Results for crystals of space group Imm2: estimated Vickers hardness, Poisson's ratio and minimum optical phonon frequency

Using tblite at the GFN1-xTB level, we calculated the estimated Vickers hardness, Poisson's ratio and minimum optical phonon frequency of 10 crystals of space group Imm2. The table summarizes the results.

```
crystal    estimated Vickers hardness (GPa)  Poisson's ratio  min. optical phonon at Γ (cm⁻¹)
Ga3In2As5                                 4            0.322                            19.60
Ga2InAs3                                  4            0.321                            37.70
Al2In3P5                                  4            0.313                            50.07
Al5As4P                                   5            0.307                            56.94
Si2Ge3Sn                                  5            0.304                            51.68
Ge9Sn                                     5            0.302                            43.94
Al3As2P                                   5            0.298                            67.63
Si5Sn                                     6            0.297                            73.43
Ga5SbAs4                                  4            0.286                            35.00
B5SbP4                                   18            0.185                           120.24
```

Crystals with a higher minimum optical phonon frequency tend to have a higher estimated Vickers hardness as well. Al2In3P5 departs from this trend: its minimum optical phonon frequency of 50.07 cm⁻¹ exceeds the 43.94 cm⁻¹ of Ge9Sn, yet its estimated Vickers hardness of 4 GPa is lower than the 5 GPa of Ge9Sn. Crystals that contain gallium, 3 in number, average 30.77 cm⁻¹ in minimum optical phonon frequency, while the rest average 66.28 cm⁻¹. With 120.24 cm⁻¹, B5SbP4 shows the highest minimum optical phonon frequency. Ga3In2As5 shows the lowest, with 19.60 cm⁻¹.